Density, formation energy, density of states near the Fermi level and mean nearest-neighbour distance across crystals that contain nitrogen

Listed are 9 crystals that contain nitrogen with their density, formation energy, density of states near the Fermi level and mean nearest-neighbour distance, as calculated with AM05 in Quantum ESPRESSO 7.5.

```
crystal            density (g/cm³)  formation energy (eV/atom)  DOS within 0.2 eV of the Fermi level (states/eV per atom)  mean nearest-neighbour distance (Å)
Pt3N (P6_322)               18.650                       0.691                                                       0.41                                2.106
Ni3N (P6_322)                8.363                      -0.005                                                       0.59                                1.854
NbMoCN (P3m1)                8.527                      -0.505                                                       0.29                                2.186
Zr2RuN (P6_3/mmc)            8.377                      -0.966                                                       0.41                                2.387
Nb3VN4 (P-6m2)               8.076                      -1.194                                                       0.27                                2.145
NbN (NiAs type)              8.533                      -1.251                                                       0.20                                2.191
ZrHf2C2N (P3m1)             11.103                      -1.310                                                       0.17                                2.278
Hf3CuN4 (Pm-3m)             12.365                      -1.323                                                       0.29                                2.224
ZrN (NiAs type)              7.416                      -1.807                                                       0.26                                2.277
```

The mean nearest-neighbour distance ranges from 1.854 Å for Ni3N to 2.387 Å for Zr2RuN. Where the formation energy is higher, the mean nearest-neighbour distance is mostly smaller. The trend does not hold for Zr2RuN and Hf3CuN4. With -0.966 eV/atom against -1.323 eV/atom, the formation energy of Zr2RuN is higher, while its mean nearest-neighbour distance, 2.387 Å against 2.224 Å, is larger.